### Bulk modulus, elastic constant C13, Young's modulus and elastic constant C11 of crystals that contain nickel

The table lists the bulk modulus, elastic constant C13, Young's modulus and elastic constant C11 of 12 crystals that contain nickel, as calculated with PET-OMat-S in UPET.

| crystal | bulk modulus (GPa) | C13 (GPa) | Young's modulus (GPa) | C11 (GPa) |
|---|---|---|---|---|
| ZrNiGe2 (P4/nmm) | 115.0 | 92 | 157.87 | 179.94 |
| FeNi6Pt (P4/mmm) | 193.0 | 155 | 231.97 | 264.76 |
| SrZrNi10 (P6/mmm) | 146.1 | 93 | 175.61 | 226.24 |
| NiS (P4_2/mmc) | 109.4 | 102 | 64.58 | 166.24 |
| Ni2PdPt (P4mm) | 198.8 | 173 | 193.20 | 306.96 |
| FeNi2Ir (P-3m1) | 213.8 | 134 | 234.04 | 355.02 |
| Ga2NiTe4 (P-42m) | 30.6 | 26 | 30.68 | 40.90 |
| Al6CoNi4Pt (P4/mmm) | 164.6 | 144 | 176.88 | 205.44 |
| FeCoNi2 (I-4m2) | 179.2 | 154 | 221.60 | 244.39 |
| Fe2Ni2Pt5Si (P4/mmm) | 194.4 | 164 | 156.29 | 307.50 |
| Co3Ni2Cu2 (I4mm) | 172.5 | 139 | 207.23 | 313.51 |
| Fe5Ni2Pd2Pt (P4mm) | 148.5 | 105 | 238.15 | 319.72 |

- Among the listed crystals, the elastic constant C13 is highest for Ni2PdPt, at 173 GPa, and lowest for Ga2NiTe4, at 26 GPa.
- Crystals with a higher bulk modulus tend to have a higher elastic constant C13 as well.
- An exception is found for FeNi2Ir and FeNi6Pt: the bulk modulus of FeNi2Ir is higher (213.8 GPa against 193.0 GPa), yet its elastic constant C13 is lower (134 GPa against 155 GPa).
- The 5 crystals that contain platinum have a mean elastic constant C13 of 148 GPa, the others one of 106 GPa.